Calculated density and volume per atom for crystals of three elements

This page collects the density and volume per atom of 15 crystals of three elements, as calculated with LDA in VASP 6.6.1. The mean atomic mass is not a calculated result. It follows directly from the chemical formula.

```
crystal                     density (g/cm³)  mean atomic mass (u)  volume per atom (Å³)
SrIrTe3 (cubic perovskite)              7.6                   133                 29.02
Sn3Te2Se (P-3m1)                        6.7                   115                 28.44
Cd2SeS (P3m1)                           5.4                    84                 25.64
Cs3BiF6 (Fm-3m)                         5.1                    72                 23.67
Sr2MgAl3 (P6_3/mmc)                     3.3                    47                 23.61
NaTiS3 (cubic perovskite)               2.8                    33                 20.14
SrMn2P2 (P-3m1)                         5.2                    52                 16.70
Rb2NbF6 (Fm-3m)                         4.3                    42                 16.13
BaSnF4 (P4/nmm)                         5.7                    55                 15.99
YPd2P2 (I4/mmm)                         7.7                    73                 15.71
GeCN2 (R-3m)                            3.8                    28                 12.45
BaTiO3 (P4mm)                           6.3                    47                 12.39
TiHgO3 (cubic perovskite)               8.8                    59                 11.24
ScHO2 (R-3m)                            3.3                    19                  9.70
Li3TaO4 (I4/mmm)                        6.5                    33                  8.48
```

SrIrTe3 has the largest volume per atom in the table, at 29.02 Å³, while Li3TaO4 has the smallest volume per atom, at 8.48 Å³. Crystals with a larger volume per atom mostly show a higher mean atomic mass as well, with some exceptions.

This does not hold for NaTiS3 and TiHgO3. The volume per atom of NaTiS3 is larger (20.14 Å³ against 11.24 Å³), but its mean atomic mass of 33 u is lower than the 59 u of TiHgO3. Taking only the 4 crystals that contain oxygen, the mean volume per atom is 10.45 Å³. For the others it is 20.68 Å³.

Because LDA generally underestimates volumes a little, the densities it gives are slightly too high.